## Calculated electron affinity and ionisation energy for films with (11-20) faces

The table gives electron affinity and ionisation energy for 8 films with (11-20) faces, calculated with r2SCAN in VASP 6.6.1. Structures come from an earlier relaxation with PBEsol.

```
crystal             crystal structure    film  electron affinity (eV)  ionisation energy (eV)
K4HgP2(11-20)                    R-3m   5.6 Å                    1.27                    2.10
GaIn4Sb3As2(11-20)                R3m   8.9 Å                    3.81                    4.89
GaIn4As5(11-20)                   R3m   8.5 Å                    3.92                    5.16
GeS(11-20)                        R3m  15.0 Å                    4.01                    4.82
CdS(11-20)                   wurtzite  10.3 Å                    4.10                    6.32
AlGa3As2P2(11-20)                 R3m   7.9 Å                    4.12                    5.51
ZnSnN2(11-20)                    P3m1   6.8 Å                    5.07                    5.34
CaSb2O6(11-20)                  P-31m   5.3 Å                    5.29                    7.63
```

The highest ionisation energy is that of CaSb2O6(11-20), at 7.63 eV, and the lowest is that of K4HgP2(11-20), at 2.10 eV. As a rule, though not in every case, the crystals with a larger electron affinity also have a higher ionisation energy. ZnSnN2(11-20) and CdS(11-20) go against this tendency. The electron affinity of ZnSnN2(11-20) is 5.07 eV and that of CdS(11-20) is 4.10 eV, but the ionisation energy of ZnSnN2(11-20), 5.34 eV, is lower than that of CdS(11-20), 6.32 eV.